Values of elastic constant C44, elastic constant C11, shear modulus and bulk modulus for 13 crystals that contain gallium are given below. They were computed with CP2K 2026.2 using PBE+D3(BJ).

```
crystal,C44 (GPa),C11 (GPa),shear modulus (GPa),bulk modulus (GPa)
GaInTe2 (R3m),11,61,16,27
GaInSe2 (R3m),11,75,17,27
GaInSeS (P-6m2),11,83,18,32
GaPO4 (I-4),23,53,19,27
Ga2TeSe (P-3m1),11,82,19,29
GaInS2 (R3m),13,92,21,34
GaInSbAs (R3m),22,78,23,48
GaInSb2 (R3m),21,78,23,44
AlGaIn2Sb4 (R3m),21,80,24,46
Ca2LiGa (Heusler),32,52,24,31
Al2GaSb3 (I-4m2),39,97,30,53
GaInSbP (R3m),25,104,30,57
GaInAsP (R3m),31,119,36,66
```

For the 3 entries that contain selenium, the mean elastic constant C44 is 11 GPa. It is 24 GPa for all other entries. Crystals with a higher shear modulus tend to have a higher elastic constant C44. One exception: shear modulus is 23 GPa for GaInSb2 and 19 GPa for GaPO4, while elastic constant C44 is 21 GPa for GaInSb2 and 23 GPa for GaPO4, so the elastic constant C44 of GaInSb2 is lower despite its higher shear modulus.

Whether each crystal can be synthesised is not determined by calculations of this kind, and some of them are hypothetical.